Calculations with revPBE+D3(BJ) in SIESTA were carried out for 12 crystals that contain caesium. The resulting mean nearest-neighbour distance, formation energy and density are summarized in the table. The mean atomic mass is not a result of the calculations but follows directly from the chemical formula.

| crystal | mean nearest-neighbour distance (Å) | formation energy (eV/atom) | mean atomic mass (u) | density (g/cm³) |
|---|---|---|---|---|
| Cs2SnPbBr6 (P4/mmm) | 3.15 | -1.73 | 107.1 | 4.4 |
| CsKCd2Cl6 (Fm-3m) | 2.85 | -1.69 | 61.0 | 3.5 |
| CsPbI2Br (Pmmm) | 3.28 | -1.61 | 134.8 | 5.1 |
| CsPbI2Br (P4/mmm) | 3.30 | -1.61 | 134.8 | 4.8 |
| Cs2SnPbI4Br2 (Pmmm) | 3.28 | -1.59 | 125.9 | 4.6 |
| Cs2AgSbCl6 (Fm-3m) | 2.91 | -1.58 | 70.8 | 3.7 |
| Cs2SnPbI5Br (Pmmm) | 3.30 | -1.56 | 130.6 | 4.6 |
| Cs2SnPbI6 (P4/mmm) | 3.35 | -1.54 | 135.3 | 4.7 |
| CsPbI3 (P4/mbm) | 3.34 | -1.50 | 144.2 | 4.9 |
| Cs2GePbI6 (P4/m) | 3.21 | -1.42 | 130.7 | 4.8 |
| CsGeI3 (P4/mbm) | 3.18 | -1.35 | 117.2 | 4.7 |
| Cs2IBrO6 (Cm) | 2.08 | -0.98 | 56.9 | 4.6 |

The mean nearest-neighbour distance is largest for Cs2SnPbI6 (3.35 Å) and smallest for Cs2IBrO6 (2.08 Å). A broad positive relation between mean atomic mass and mean nearest-neighbour distance is seen: the crystals with a higher mean atomic mass mostly show a larger mean nearest-neighbour distance. Counter to the trend, CsPbI2Br (Pmmm) shows a mean nearest-neighbour distance of 3.28 Å, which is smaller than the 3.30 Å found for Cs2SnPbI5Br, even though CsPbI2Br (Pmmm) has the higher mean atomic mass (134.8 u against 130.6 u).